### The minimum optical phonon frequency, density and band gap of crystals of space group Cmmm

The table brings together 10 crystals of space group Cmmm and their minimum optical phonon frequency, density and band gap, every figure the result of a calculation with rev-vdW-DF2, run in CP2K.

| crystal | min. optical phonon at Γ (cm⁻¹) | density (g/cm³) | band gap (eV) |
|---|---|---|---|
| Cs2Ca2BrCl5 | 14 | 3.1 | 4.963 |
| Rb2Ca2BrCl5 | -48 | 2.7 | 4.532 |
| K2Ca2BrCl5 | -58 | 2.2 | 4.287 |
| PbBrCl | -28 | 4.8 | 2.678 |
| HfSnO4 | 114 | 7.9 | 2.168 |
| TaW | 138 | 18.1 | 0.000 |
| TaAl | 165 | 10.4 | 0.000 |
| TaW3 | 93 | 18.6 | 0.000 |
| NbAl | 161 | 5.9 | 0.000 |
| AlMo | 67 | 6.7 | 0.000 |

- On the whole, crystals with a larger band gap have a lower minimum optical phonon frequency, though the rule is not strict.
- The trend is not without exceptions. The band gap of Cs2Ca2BrCl5 is larger than that of K2Ca2BrCl5, 4.963 eV compared with 4.287 eV, but the minimum optical phonon frequency of Cs2Ca2BrCl5 is higher: 14 cm⁻¹ against -58 cm⁻¹.
- Of all the crystals here, TaAl has the highest minimum optical phonon frequency, at 165 cm⁻¹, and K2Ca2BrCl5 the lowest minimum optical phonon frequency, at -58 cm⁻¹.

A negative entry among the phonon frequencies below should be read as an imaginary frequency. Its presence means that this form of the structure is not stable.